The table lists the density of states near the Fermi level and defect formation energy of 15 point defects in crystals that contain gold. All values were calculated with PBE in SIESTA 5.4.2.

```
crystal,crystal structure,defect,DOS within 0.4 eV of the Fermi level (states/eV per atom),defect formation energy (eV)
SrAu2,P6/mmm,"Sr vacancy, cell of 35 atoms",0.290,4.19
YCu4Au,F-43m,"Y vacancy, cell of 23 atoms",0.461,3.97
YAuPb,half-Heusler,"Au-on-Y antisite, cell of 24 atoms",0.306,3.38
Ti6AgAu,Fm-3m,"Ag vacancy, cell of 31 atoms",1.645,2.41
Au2PbP2,Cmcm,"P vacancy, cell of 29 atoms",0.317,2.19
Sr2AgAuP2,P-6m2,"P-on-Au antisite, cell of 24 atoms",0.161,1.25
LuInAu2,Heusler,"Lu-on-Au antisite, cell of 32 atoms",0.386,1.18
Fe2Ni2CuAu,Pm,"Au vacancy, cell of 35 atoms",0.882,0.93
Au2Pd,I4/mmm,"Pd vacancy, cell of 26 atoms",0.408,0.89
Au,bcc,"Au vacancy, cell of 31 atoms",0.276,0.85
MnAuSn,half-Heusler,"Mn vacancy, cell of 23 atoms",0.396,0.79
LuAu,CsCl type,"Lu vacancy, cell of 31 atoms",0.556,0.72
Au5Sn,R32,"Au vacancy (next to 9 Au and 3 Sn), cell of 23 atoms",0.287,0.48
Cu2Au,CdI2 type,"Cu-on-Au antisite, cell of 27 atoms",0.318,0.02
Au3Pt5,I4/mmm,"Pt-on-Au antisite (next to 4 Au and 8 Pt), cell of 32 atoms",0.962,-0.14
```

There is no clear trend between the density of states near the Fermi level and the defect formation energy among these crystals. Compare the Sr vacancy in SrAu2 and the Au vacancy in Au5Sn. Their density of states near the Fermi level is almost equal, at 0.290 states/eV per atom and 0.287 states/eV per atom. Their defect formation energy differs, at 4.19 eV and 0.48 eV. The lowest defect formation energy belongs to the Pt-on-Au antisite in Au3Pt5 (-0.14 eV). The highest belongs to the Sr vacancy in SrAu2 (4.19 eV).

All defects are neutral, and their energies refer to exchange of atoms with the pure elements.